The table below lists the density, density of states near the Fermi level and mean nearest-neighbour distance of 12 crystals that contain nickel, all calculated with PBEsol in VASP 6.6.1. These calculations say nothing about whether every crystal listed can actually be made, and some exist only on paper.

| crystal | structure | density (g/cm³) | DOS within 0.2 eV of the Fermi level (states/eV per atom) | mean nearest-neighbour distance (Å) |
|---|---|---|---|---|
| Al4NiCu2Ir | Pmm2 | 7.886 | 0.33 | 2.52 |
| Ni2Pd | C2/c | 10.412 | 1.62 | 2.51 |
| Ni2Ir2SiGe | P4mm | 13.212 | 0.86 | 2.35 |
| MnCoNi5Os | Pmm2 | 11.217 | 1.18 | 2.47 |
| NiIrW4 | R-3m | 16.370 | 0.93 | 2.53 |
| Ni3Cu3Sn2 | R3m | 9.582 | 0.45 | 2.56 |
| Mn4Co3Ni | P4/mmm | 8.372 | 0.86 | 2.44 |
| SrTiNiAs2 | I-4m2 | 5.824 | 0.23 | 2.61 |
| Al2Ni3Cu3 | Pmm2 | 7.654 | 0.48 | 2.50 |
| NiSiAs | half-Heusler | 6.030 | 0.58 | 2.44 |
| Co2NiIrSi4 | Pm | 8.250 | 0.41 | 2.28 |
| MnNi3 | P4/mmm | 8.868 | 1.27 | 2.42 |

Among the crystals in the table, NiIrW4 has the highest density, at 16.370 g/cm³, and SrTiNiAs2 the lowest, at 5.824 g/cm³. In general, the density of states near the Fermi level is higher where the density is higher, with some exceptions. A case that does not fit is that of Ni2Ir2SiGe and MnNi3. The density is 13.212 g/cm³ for Ni2Ir2SiGe and 8.868 g/cm³ for MnNi3, and the density of states near the Fermi level is 0.86 states/eV per atom and 1.27 states/eV per atom, so the crystal with the higher density here has the lower density of states near the Fermi level. Of the crystals listed, 4 contain iridium. Their mean density is 11.430 g/cm³, while the mean for all others is 8.495 g/cm³.